### Crystals of space group Cmmm that contain oxygen and their calculated band gaps

Gathered in the table are 9 crystals of space group Cmmm that contain oxygen, together with their band gaps as calculated with FLEUR using WC. The structures had been optimised beforehand with PBE, a different method from that of the present calculations. Unlike the other entries, the mean atomic mass is taken from the formula rather than from the calculations. Band gaps obtained with WC generally fall below the measured values.

```
crystal,mean atomic mass (u),band gap (eV)
MgZnO2,30.4,1.903
ZrSiO4,30.6,1.342
HfV3O8,38.3,0.000
ScSbO4,38.5,1.384
Ru3O8,39.2,0.000
SiSn3O8,42.7,0.889
ZrHfO4,55.6,3.537
NbBiO4,61.0,1.454
SiPb3O8,64.8,0.000
```

No consistent connection between the band gap and the mean atomic mass emerges from these data.